Mean nearest-neighbour distance and surface energy of films with (100) faces

We calculated the mean nearest-neighbour distance and surface energy of 11 films with (100) faces with PET-OMAD-S, running the calculations in UPET. The table gathers the results.

```
crystal	crystal structure	film	mean nearest-neighbour distance (Å)	surface energy (J/m²)
ZrHfN(100)	Pmn2_1	4.9 Å	2.0886	2.27
TaNbC2(100)	C2/m	6.3 Å	2.1134	3.36
HfTiSi2(100)	Pmn2_1	7.4 Å	2.4937	2.08
Al4CuPt(100)	I422	12.1 Å	2.5158	1.48
TaAs(100)	I4_1md	5.2 Å	2.5695	2.46
BaPtSi3(100)	I4mm	11.0 Å	2.6034	0.89
NbBiTe4(100)	Pmn2_1	3.8 Å	2.6648	0.26
InCuAg2(100)	I-4m2	6.1 Å	2.7546	1.08
AlSb(100)	I-4m2	5.4 Å	2.8446	0.38
Ca2Au2Pb(100)	P4/mbm	11.7 Å	2.9302	0.77
Ca6MgAu(100)	C2/m	11.8 Å	2.9518	0.32
```

For mean nearest-neighbour distance, the table runs from 2.0886 Å for ZrHfN(100) up to 2.9518 Å for Ca6MgAu(100). Sort the rows by mean nearest-neighbour distance and the surface energy mostly drops as you go, so a larger mean nearest-neighbour distance usually means a lower surface energy.

The trend breaks for Ca2Au2Pb(100) and NbBiTe4(100): Ca2Au2Pb(100) has a larger mean nearest-neighbour distance (2.9302 Å, against 2.6648 Å for NbBiTe4(100)), but the surface energy of Ca2Au2Pb(100) is higher, at 0.77 J/m² against 0.26 J/m². Even with nearly equal mean nearest-neighbour distance, at 2.5695 Å for TaAs(100) and 2.6034 Å for BaPtSi3(100), the two crystals differ clearly in surface energy, which is 2.46 J/m² and 0.89 J/m².